Calculated values of the distance to the site's neighbours and change in volume per atom are reported here for 12 point defects in crystals that contain molybdenum. All calculations used PBE as implemented in Quantum ESPRESSO.

```
crystal,crystal structure,defect,mean distance to neighbours (Å),change in volume (%)
TiMoN2,P3m1,25% O,2.228,0.540
TiV2MoO10,P4mm,5% Cl,2.262,2.341
TiMo3CN3,P3m1,16.7% B,2.349,2.553
W3Mo5,Pmmm,16.7% Nb,2.756,0.520
Li2TiMoO6,R3,25% Zn,2.147,0.511
HfTiMo2Si4,Pmm2,6.25% Ge,2.871,0.507
Ca2WMoO8,C2,6.25% N,1.849,1.320
NbAl10Mo,P312,"In-doped, cell of 36 atoms",2.892,1.559
Re2MoO9,Cmmm,"P-doped, cell of 24 atoms",2.151,5.265
LiMoN2,Cm,"11.1% Ru, +2% biaxial strain in the (10-10) plane",2.090,-0.631
CoRu2Mo,P4/mmm,25% Ti,2.677,-0.065
GaMo3,Pm-3n,"Si-doped, cell of 32 atoms",2.749,-0.495
```

Of all entries, the distance to the site's neighbours is largest for In-doped NbAl10Mo, at 2.892 Å, and smallest for Ca2WMoO8 with 6.25% N, at 1.849 Å. Comparing distance to the site's neighbours with change in volume per atom across the table reveals no clear trend. With distance to the site's neighbours values of 2.147 Å and 2.151 Å, Li2TiMoO6 with 25% Zn and P-doped Re2MoO9 are close in this respect. Their change in volume per atom, however, is 0.511 % and 5.265 % respectively. For the 4 crystals that contain oxygen, the distance to the site's neighbours averages 2.102 Å. The remaining crystals average 2.577 Å.